**A table of elastic constant C12, Young's modulus and band gap for crystals of three elements**

The table below lists the elastic constant C12, Young's modulus and band gap of 14 crystals of three elements, all calculated with PBE in the unnamed code.

\begin{tabular}{lrrrr}
\hline
crystal & structure & C12 (GPa) & Young's modulus (GPa) & band gap (eV) \\
\hline
Cs2RbCl3 & I4/mmm & 12.2 & 16.5 & 4.79 \\
Sc2AlN3 & R3 & 158.7 & 158.0 & 1.82 \\
AgBiO2 & R-3m & 53.8 & 55.0 & 0.94 \\
VCoSi & half-Heusler & 128.5 & 267.9 & 0.57 \\
Y3GaN4 & P-43m & 104.2 & 90.5 & 0.42 \\
Sc3InC & Pm-3m & 41.2 & 193.1 & 0.00 \\
NbV3C4 & Pm-3m & 126.9 & 510.3 & 0.00 \\
Zr2CN & P4/mmm & 143.6 & 419.4 & 0.00 \\
Ge2Sn3C & P3m1 & 36.7 & 79.0 & 0.00 \\
InCuSe2 & P6\_3/mmc & 26.6 & 28.1 & 0.00 \\
In2AsP & P3m1 & 38.4 & 69.0 & 0.00 \\
TaCrC2 & P4/mmm & 177.7 & 444.2 & 0.00 \\
Ru6WMo & P-6m2 & 198.9 & 428.8 & 0.00 \\
TaAlCo2 & P4/mmm & 142.5 & 241.7 & 0.00 \\
\hline
\end{tabular}

On the whole, crystals with a higher Young's modulus also tend to have a higher elastic constant C12, although the trend is not without exceptions. A counterexample is NbV3C4, whose Young's modulus (510.3 GPa) is higher than that of Sc2AlN3 (158.0 GPa) but whose elastic constant C12 (126.9 GPa) is lower than the value for Sc2AlN3 (158.7 GPa). For the 5 crystals that contain carbon, the mean Young's modulus comes to 329.2 GPa, and for the rest it comes to 150.6 GPa. Of all the crystals listed, NbV3C4 has the highest Young's modulus (510.3 GPa) and Cs2RbCl3 the lowest (16.5 GPa).